**Crystals that contain germanium and their calculated band gaps**

The following table reports calculated band gaps for 11 crystals that contain germanium. The calculations were made with HSEsol, and VASP was used throughout. The crystal structures had previously been relaxed with PBEsol, and these calculations were made on the relaxed structures. It should be understood that the mean atomic mass follows from the formula and is not a calculated result.

```
crystal    structure  mean atomic mass (u)  band gap (eV)
ZrSi5Ge6        P3m1                 55.62          0.477
Si3GeO8         Cmmm                 23.74          5.752
TiGe3O8         P3m1                 32.81          5.091
Si3Ge7           R3m                 59.27          0.977
Ge4Se3S       P4/mmm                 69.94          0.000
SiGe6Sn5        P3m1                 88.12          0.000
RuGe       CsCl type                 86.85          0.000
Ge3Sn3N8          Pm                 49.01          1.999
Hf2SiGeO8      I-4m2                 48.81          6.721
CsGeBr3          R3m                 89.05          0.843
Cd2GeSnP4         P1                 67.51          0.192
```

A similar mean atomic mass, 49.01 u for Ge3Sn3N8 and 48.81 u for Hf2SiGeO8, is accompanied here by a distinct difference in band gap, 1.999 eV as compared with 6.721 eV. A tendency is apparent: the band gap is mostly smaller in those crystals where the mean atomic mass is higher. An exception is found in CsGeBr3 and Ge4Se3S. The mean atomic mass of CsGeBr3 is higher (89.05 u against 69.94 u), but its band gap, at 0.843 eV, is larger than that of Ge4Se3S, at 0.000 eV.